### Computed gap between filled and empty levels and maximum atomic spin moment for a set of point defects in crystals that contain oxygen

We calculated the gap between filled and empty levels and maximum atomic spin moment of 13 point defects in crystals that contain oxygen with r2SCAN, using the unnamed code, and collect the results in the table below. The structures entering the calculations were taken from an earlier relaxation with PBEsol.

```
crystal     crystal structure                                                                       defect  gap between filled and empty levels (eV)  max. spin moment of an atom (μB)
Gd4TiSe4O4               C2/m                                                                       25% Cl                                      0.47                             6.855
ScFeBi2O6                  R3                                                   Sn-doped, cell of 40 atoms                                      0.00                             3.714
Zr3GeO8                 I-42m                                                    V-doped, cell of 24 atoms                                      1.31                             0.895
ScInCu2O4               P-3m1  Cu-on-In antisite, −1% biaxial strain in the (0001) plane, cell of 32 atoms                                      0.09                             0.858
ZrHfSi2O8               I-4m2                                   Si vacancy (site 2 of 2), cell of 47 atoms                                      0.08                             0.823
BaInBO3F2               P-62c                                                  B vacancy, cell of 47 atoms                                      0.09                             0.694
SiO2                   rutile                               12.5% N, +1% biaxial strain in the (001) plane                                      0.90                             0.605
GaCuW2O8                   P2                                             H interstitial, cell of 25 atoms                                      0.11                             0.388
Na4TiP2O9                Cmme                                                   Cd-doped, cell of 32 atoms                                      0.00                             0.366
MgTa2O6                Pmn2_1                                                 Mg vacancy, cell of 35 atoms                                      0.00                             0.313
KClO3                  P2_1/m                                                 Cl vacancy, cell of 39 atoms                                      1.83                             0.299
AlInCu2O4                C2/m    H interstitial, −0.5% biaxial strain in the (001) plane, cell of 33 atoms                                      0.36                             0.218
ZrHfGe2O8                 I-4                                                   Ga-doped, cell of 24 atoms                                      0.00                             0.114
```

No systematic correlation between the gap between filled and empty levels and the maximum atomic spin moment is apparent in these data.